Data on degree of spin polarisation near the Fermi level and maximum atomic spin moment for crystals of the Cu3Au type

The table lists the degree of spin polarisation near the Fermi level and maximum atomic spin moment of 8 crystals of the Cu3Au type, calculated with revPBE in FLEUR. The structures used here were obtained from an earlier relaxation with PBEsol.

```
crystal  degree of spin polarisation (%)  max. spin moment of an atom (μB)
Fe3Ni                                9.3                               2.0
MnPt3                               26.1                               3.8
AlNi3                               31.7                               0.2
GaNi3                               34.4                               0.2
FeNi3                               57.6                               2.9
Mn3Ge                               58.4                               1.7
Fe3Ge                               59.0                               2.2
VPt3                                71.7                               1.4
```

Across these crystals, the degree of spin polarisation near the Fermi level does not follow the maximum atomic spin moment in any evident way.